Using MACE with MACE-MPA-0, I obtained the Debye temperature, elastic constant C12, elastic constant C13 and minimum optical phonon frequency of 13 crystals of space group R3m, listed in the table below.

| crystal | elastic Debye temperature (K) | C12 (GPa) | C13 (GPa) | min. optical phonon at Γ (cm⁻¹) |
|---|---|---|---|---|
| ZnIrAs2 | 118.1 | 45.1 | 55.3 | 39 |
| In4BiSbP2 | 168.6 | 35.1 | 33.2 | 25 |
| CuGeSbSe | 213.8 | 36.3 | 28.3 | 48 |
| Zr2AuRhSn2 | 275.6 | 86.5 | 79.0 | 69 |
| GdYO2 | 278.8 | 77.3 | 50.1 | 78 |
| TiTaSiC | 379.6 | 137.0 | 121.0 | 136 |
| TaSiC2 | 382.5 | 130.7 | 121.1 | 132 |
| Al7As3P4 | 440.0 | 63.6 | 53.9 | 48 |
| Zr4N3 | 444.0 | 106.6 | 113.4 | 74 |
| Si7Ge3 | 454.5 | 51.8 | 40.5 | 60 |
| NbVSiC | 475.4 | 119.1 | 135.6 | 134 |
| ZrHf2NbO8 | 504.6 | 167.1 | 226.6 | 82 |
| HfV4CN4 | 583.7 | 160.3 | 192.2 | 80 |

- In general, the elastic constant C12 is higher where the Debye temperature is higher, though not in every case.
- The tendency does not hold for Si7Ge3 and TiTaSiC. The Debye temperature of Si7Ge3 is higher (454.5 K, against 379.6 K for TiTaSiC). Its elastic constant C12 is lower (51.8 GPa, against 137.0 GPa).
- The comparison of Al7As3P4 with Zr2AuRhSn2 gives another exception. The Debye temperature of Al7As3P4, 440.0 K, is higher than the 275.6 K of Zr2AuRhSn2, whereas the elastic constant C12 of Al7As3P4, 63.6 GPa, is lower than the 86.5 GPa of Zr2AuRhSn2.
- I find a mean Debye temperature of 455.3 K for the 4 crystals that contain carbon, and 322.0 K for the rest.
- In this set, the Debye temperature is highest for HfV4CN4 and lowest for ZnIrAs2.